Calculated band gap and formation energy for crystals of space group Cmm2

For each of 13 crystals of space group Cmm2, the band gap and formation energy were calculated with SCAN in VASP and entered in the table below.

```json
[
  {"crystal": "Si5Sn2Pb", "band gap (eV)": 0.0, "formation energy (eV/atom)": 0.2262},
  {"crystal": "Si5C3", "band gap (eV)": 0.0, "formation energy (eV/atom)": 0.4993},
  {"crystal": "Si5Sn2C", "band gap (eV)": 0.0, "formation energy (eV/atom)": 0.3785},
  {"crystal": "Hf2WMoSi8", "band gap (eV)": 0.0, "formation energy (eV/atom)": -0.2933},
  {"crystal": "Ta2WMoSi8", "band gap (eV)": 0.0, "formation energy (eV/atom)": -0.3460},
  {"crystal": "Si5GeSn2", "band gap (eV)": 0.4, "formation energy (eV/atom)": 0.1305},
  {"crystal": "Si5Ge3", "band gap (eV)": 0.6, "formation energy (eV/atom)": 0.0182},
  {"crystal": "Al2Ga2SbAs3", "band gap (eV)": 0.6, "formation energy (eV/atom)": -0.3776},
  {"crystal": "TaAu3Te2S2", "band gap (eV)": 0.8, "formation energy (eV/atom)": -0.3838},
  {"crystal": "V2MoO8", "band gap (eV)": 1.0, "formation energy (eV/atom)": -2.3189},
  {"crystal": "WMoO6", "band gap (eV)": 1.5, "formation energy (eV/atom)": -2.1908},
  {"crystal": "Ta2MoO8", "band gap (eV)": 1.6, "formation energy (eV/atom)": -2.7211},
  {"crystal": "Nb2MoO8", "band gap (eV)": 1.6, "formation energy (eV/atom)": -2.5194}
]
```

Si5C3 shows the highest formation energy in the table (0.4993 eV/atom), Ta2MoO8 the lowest (-2.7211 eV/atom). On the whole, the formation energy is lower where the band gap is larger. The tendency fails for Si5GeSn2 relative to Ta2WMoSi8: the band gap is larger for Si5GeSn2 (0.4 eV, as against 0.0 eV), whereas the formation energy is higher (0.1305 eV/atom, as against -0.3460 eV/atom). Dividing the table by whether the crystals contain oxygen gives a mean formation energy of -2.4375 eV/atom for the 4 that do and -0.0164 eV/atom for those that do not.